For 7 crystals of space group R-3m, the band gaps were calculated with PBEsol+D3(BJ), using GPAW 26.7.0. The results are given in the following table. Structural relaxation had been carried out earlier with PBE+D3(BJ), not with the method of these calculations. The mean atomic mass requires no calculation of the kind described here. It is fixed by the formula.

```json
[
  {"crystal": "Sb", "mean atomic mass (u)": 121.76, "band gap (eV)": 0.00},
  {"crystal": "GaS", "mean atomic mass (u)": 50.89, "band gap (eV)": 1.41},
  {"crystal": "Bi2TeSe2", "mean atomic mass (u)": 140.70, "band gap (eV)": 0.50},
  {"crystal": "Cd2I3Cl", "mean atomic mass (u)": 106.83, "band gap (eV)": 1.82},
  {"crystal": "Sb2Te3", "mean atomic mass (u)": 125.26, "band gap (eV)": 0.00},
  {"crystal": "CdBr2", "mean atomic mass (u)": 90.74, "band gap (eV)": 2.63},
  {"crystal": "CdCl2", "mean atomic mass (u)": 61.10, "band gap (eV)": 3.27}
]
```

For the 3 entries that contain cadmium, the mean band gap comes to 2.57 eV. The rest of the table averages 0.48 eV. In general, the mean atomic mass is lower where the band gap is larger. Compared with GaS, CdBr2 has a larger band gap, 2.63 eV against 1.41 eV. Its mean atomic mass, however, is higher: 90.74 u against 50.89 u.

It is known that PBEsol+D3(BJ) usually underestimates band gaps relative to measurement.